Survey of ionisation energy and minimum direct gap in films that contain germanium

The table below lists the ionisation energy and minimum direct gap of 12 films that contain germanium, all calculated with PBEsol in VASP 6.6.1.

```
crystal          crystal structure                     film  ionisation energy (eV)  minimum direct gap (eV)
GeS2(110)                    I-42d                    9.8 Å                   6.618                    1.974
Cd3HgGe4N8(010)                  –  14 Å, Hg at the surface                   5.920                    1.157
MgGeN2(010)                 Pna2_1                    9.9 Å                   5.521                    2.162
GeSnN2(010)                   Ima2                    3.8 Å                   5.003                    1.127
Ge5Te3S2(010)                   Cm                    4.0 Å                   5.003                    1.359
Si5Ge3C2(010)                   Cm                    3.5 Å                   4.977                    0.787
Si2Ge3C(11-20)                P3m1                    3.7 Å                   4.842                    0.709
Ge2TeSe(11-20)                 R3m                    6.1 Å                   4.808                    0.730
GeSb2Se4(11-20)               R-3m                    7.6 Å                   4.798                    0.593
Si3Ge(100)                  Pmn2_1          5.8 Å, H-capped                   4.745                    1.384
GeSn(110)              zinc blende          8.6 Å, H-capped                   4.464                    0.770
GeSnTe2(11-20)                 R3m                    4.3 Å                   4.415                    0.567
```

MgGeN2(010) stands out with the largest minimum direct gap in the table (2.162 eV), and GeSnTe2(11-20) has the smallest minimum direct gap (0.567 eV). Crystals with a larger minimum direct gap mostly have a higher ionisation energy as well, though the trend is not strict. Not every crystal fits, though. Si3Ge(100) has a minimum direct gap of 1.384 eV against 0.787 eV for Si5Ge3C2(010), but its ionisation energy, at 4.745 eV, is lower than the 4.977 eV of Si5Ge3C2(010). The 3 crystals that contain nitrogen have a mean minimum direct gap of 1.482 eV, compared with 0.986 eV for the rest.